**Minimum direct gaps for a set of crystals that contain yttrium**

We consider 8 crystals that contain yttrium. Their minimum direct gaps, given in the table, are results of PBEsol calculations carried out in SIESTA 5.4.2. It should be mentioned that the crystal structures had been relaxed with PBE before these values were calculated. The mean atomic mass in the table is not a result of the calculations. It follows directly from the chemical formula.

| crystal | mean atomic mass (u) | minimum direct gap (eV) |
|---|---|---|
| La3YO6 (P3m1) | 60.2 | 3.908 |
| YTaO4 (C2/c) | 55.6 | 4.024 |
| Y4NbBi2SbO14 (C2/m) | 55.1 | 2.118 |
| Y2O3 (Pbcn) | 45.2 | 4.205 |
| LaYSc2O6 (Pm) | 41.4 | 3.381 |
| YScO3 (I4/mcm) | 36.4 | 2.985 |
| Y2SiGeO7 (Cm) | 35.5 | 4.271 |
| YAl2BN4 (Pm) | 26.2 | 1.967 |

The minimum direct gap is largest for Y2SiGeO7, which reaches 4.271 eV, and smallest for YAl2BN4, which has 1.967 eV. No clear tendency links the mean atomic mass with the minimum direct gap in this set of crystals. The crystals YTaO4 and Y4NbBi2SbO14 have nearly the same mean atomic mass (55.6 u and 55.1 u) but clearly different minimum direct gaps (4.024 eV and 2.118 eV).